Electron affinity, minimum direct gap, ionisation energy and surface energy of films that contain barium

The electron affinity, minimum direct gap, ionisation energy and surface energy below were calculated for 16 films that contain barium with PBEsol, using the unnamed code.

| crystal | crystal structure | film | electron affinity (eV) | minimum direct gap (eV) | ionisation energy (eV) | surface energy (J/m²) |
|---|---|---|---|---|---|---|
| BaNiF6(11-20) | R-3m | 7.3 Å | 7.02 | 1.49 | 8.427 | 0.210 |
| BaSrBiCl(110) | P4/mmm | 13.2 Å | 3.00 | 0.29 | 3.294 | 0.258 |
| BaZnF4(010) | Cmc2_1 | 21.8 Å | 2.63 | 4.68 | 7.257 | 0.295 |
| BaTiS4(001) | C2/c | 13.9 Å | 3.98 | 1.34 | 5.198 | 0.316 |
| BaMoO4(001) | I4_1/a | 12.6 Å | 2.98 | 3.92 | 6.905 | 0.377 |
| Ba2Cu2O3(100) | C2/m | 12.9 Å | 1.73 | 1.88 | 3.445 | 0.520 |
| BaAgSeF(100) | P4/nmm | 8.6 Å | 2.53 | 1.28 | 3.810 | 0.584 |
| Ba2MgAs2(100) | Cmc2_1 | 4.5 Å | 1.50 | 1.05 | 2.548 | 0.618 |
| BaRu2O6(11-20) | P-31m | 5.3 Å | 4.69 | 0.37 | 5.054 | 0.630 |
| BaNaP(10-10) | P-62m | 6.8 Å | 2.09 | 0.57 | 2.628 | 0.639 |
| BaHfAs2(11-20) | R-3m | 4.0 Å | 2.98 | 0.94 | 3.923 | 0.650 |
| Ba2SrS3(100) | Immm | 11.0 Å | 2.12 | 1.67 | 3.791 | 0.783 |
| Ba2Sn3O8(110) | C2/m | 11.4 Å | 2.98 | 2.12 | 4.987 | 0.805 |
| Ba2ZrO4(100) | I4/mmm | 8.3 Å | 1.00 | 2.92 | 3.883 | 0.858 |
| BaAgP(11-20) | P6_3/mmc | 11.1 Å | 3.15 | 0.28 | 3.424 | 0.866 |
| Ba2SnPbO6(100) | I4/m | 11.8 Å | 5.68 | 0.39 | 5.966 | 0.973 |

Ba2SnPbO6(100) tops the table in surface energy with 0.973 J/m², while BaNiF6(11-20) is at the bottom with 0.210 J/m². No clear trend connects surface energy with ionisation energy in this table. The 3 crystals that contain fluorine have a mean surface energy of 0.363 J/m², the others one of 0.638 J/m². With 0.630 J/m² and 0.639 J/m², BaRu2O6(11-20) and BaNaP(10-10) are close in surface energy, while their ionisation energy is clearly apart (5.054 eV and 2.628 eV).